## Films that contain calcium: surface energy and band gap

We calculated the surface energy and band gap of 10 films that contain calcium. The method was r2SCAN, and the program was VASP 6.6.1.

| crystal | crystal structure | film | surface energy (J/m²) | band gap (eV) |
|---|---|---|---|---|
| CaB6(110) | Pm-3m | 8.8 Å | 3.1 | 0.0 |
| Ca2CuO3(100) | Immm | 9.7 Å | 1.6 | 0.0 |
| CaZnO2(11-20) | R-3m | 8.0 Å | 1.4 | 1.8 |
| CaZrNi2Sb2(11-20) | R3m | 6.5 Å | 1.3 | 0.2 |
| CaC2(010) | C2/c | 8.2 Å | 0.9 | 2.5 |
| Ca2AuBi(110) | Heusler | 5.3 Å | 0.6 | 0.4 |
| Ca2TeSe(11-20) | R3m | 4.7 Å | 0.4 | 3.0 |
| CaBr2(001) | rutile | 11.0 Å | 0.4 | 4.9 |
| CaBrCl(110) | P2/m | 14.2 Å | 0.3 | 5.2 |
| Ca3H2I4(100) | I4/mmm | 8.9 Å | 0.1 | 3.7 |

There is an inverse tendency between band gap and surface energy. Crystals with a larger band gap mostly show a lower surface energy. CaZnO2(11-20) and CaZrNi2Sb2(11-20) run against this trend. CaZnO2(11-20) has the larger band gap (1.8 eV against 0.2 eV). Yet its surface energy is higher, at 1.4 J/m² against 1.3 J/m².